The table lists the calculated surface energy, mean nearest-neighbour distance, ionisation energy and electron affinity of 16 films that contain gold, obtained with PBE in GPAW 26.7.0.

| crystal | crystal structure | film | surface energy (J/m²) | mean nearest-neighbour distance (Å) | ionisation energy (eV) | electron affinity (eV) |
|---|---|---|---|---|---|---|
| AlAuO2(10-10) | P6_3/mmc | 5.1 Å | 0.754 | 1.9245 | 4.8 | 4.5 |
| CrAuO2(11-20) | R-3m | 7.6 Å | 1.183 | 1.9857 | 4.3 | 4.3 |
| LaAuO2(11-20) | R-3m | 5.8 Å | 0.692 | 2.1004 | 3.9 | 1.9 |
| Rb4AuIrC4(11-20) | P-3m1 | 8.3 Å | 0.311 | 2.1158 | 2.2 | 2.0 |
| NaAuO2(100) | C2/m | 11.9 Å | 0.201 | 2.1469 | 5.5 | 4.6 |
| KNa2AuO2(001) | Pnnm | 4.0 Å | 0.341 | 2.1742 | 2.2 | 0.9 |
| Au2S3(010) | Fdd2 | 7.2 Å | 0.316 | 2.3240 | 5.3 | 4.9 |
| ScAuGe(11-20) | P6_3mc | 8.7 Å | 1.235 | 2.6307 | 4.1 | 4.0 |
| RbAuBr3(010) | C2/m | 7.5 Å | 0.090 | 2.6784 | 6.5 | 5.3 |
| AuSbTe2(11-20) | R3m | 4.1 Å | 0.223 | 2.7022 | 4.0 | 3.9 |
| AuGe2SbTe5(11-20) | P3m1 | 4.2 Å | 0.090 | 2.7220 | 4.3 | 4.0 |
| ScAuSn(110) | half-Heusler | 4.6 Å | 1.110 | 2.7287 | 4.1 | 3.7 |
| InAuTe2(11-20) | R3m | 6.9 Å | 0.192 | 2.7373 | 4.8 | 4.4 |
| NaAuTe(11-20) | P6_3/mmc | 9.4 Å | 0.137 | 2.7809 | 5.1 | 3.2 |
| Ba2AgAuBi2(11-20) | P-6m2 | 5.0 Å | 0.494 | 2.9622 | 3.6 | 2.9 |
| RbKAu2(110) | Heusler | 5.8 Å | 0.147 | 3.3676 | 3.5 | 2.4 |

RbAuBr3(010) has the largest electron affinity in the table, at 5.3 eV, and KNa2AuO2(001) the smallest, at 0.9 eV. Crystals with a larger electron affinity generally have a higher ionisation energy. CrAuO2(11-20) departs from this: its electron affinity is larger than that of NaAuTe(11-20) (4.3 eV against 3.2 eV), yet its ionisation energy is lower (4.3 eV against 5.1 eV).